Calculations with PBE+U+D3(BJ)-ATM in the unnamed code supplied the volumes per atom shown below for 8 crystals of three elements. The mean atomic mass is not a calculated result but follows directly from the formula.

```
crystal  structure  volume per atom (Å³)  mean atomic mass (u)
ZnSn3O4       I4mm                  17.2                 60.69
Ce3ZrO8     P4/mmm                  12.8                 53.30
Ce3HfO8     P4/mmm                  12.8                 60.57
ZrHfO4        Pnc2                  12.4                 55.62
ZrTiO4        Pnc2                  11.5                 33.85
ZrGeO4      P4/nbm                  10.4                 37.98
ZrSiO4      P4/nbm                   9.8                 30.55
MgZnO2        R-3m                   9.7                 30.42
```

As a rule, though not without exceptions, the crystals whose volume per atom is larger also have the higher mean atomic mass. The tendency does not hold for Ce3ZrO8 and ZrHfO4. With a volume per atom of 12.8 Å³, Ce3ZrO8 exceeds ZrHfO4 (12.4 Å³), while its mean atomic mass of 53.30 u is lower than the 55.62 u of ZrHfO4. Of the crystals listed, ZnSn3O4 has the largest volume per atom, at 17.2 Å³, and MgZnO2 the smallest, at 9.7 Å³.